## Computed shear modulus, elastic constant C12 and elastic constant C33 for crystals that contain palladium

Here we look at 7 crystals that contain palladium. For each one, the shear modulus, elastic constant C12 and elastic constant C33 were computed with HSE06, using the unnamed plane-wave code, and the results are collected in the table.

| crystal | shear modulus (GPa) | C12 (GPa) | C33 (GPa) |
|---|---|---|---|
| TaPd (P4/nmm) | 90 | 213.3 | 292.8 |
| Zr3Al3Cu2Pd (P-62m) | 74 | 80.7 | 194.2 |
| GaPd5P (P4/mmm) | 70 | 171.4 | 278.9 |
| AlPd3 (I4/mcm) | 55 | 100.7 | 251.9 |
| CuPd2Sn (P4/mmm) | 49 | 116.7 | 195.2 |
| Y3Zn2Pd (P4/mmm) | 36 | 51.1 | 101.8 |
| La2CuPd (P4/mmm) | 17 | 45.5 | 93.4 |

Sort the rows by elastic constant C33 and the elastic constant C12 mostly climbs along with it, so a higher elastic constant C33 usually means a higher elastic constant C12. Not every pair follows this rule. AlPd3 has a higher elastic constant C33 than CuPd2Sn (251.9 GPa against 195.2 GPa), yet its elastic constant C12 is lower: 100.7 GPa against 116.7 GPa. Group the crystals by whether they contain copper. The 3 that do have a mean elastic constant C33 of 160.9 GPa, the others one of 231.3 GPa.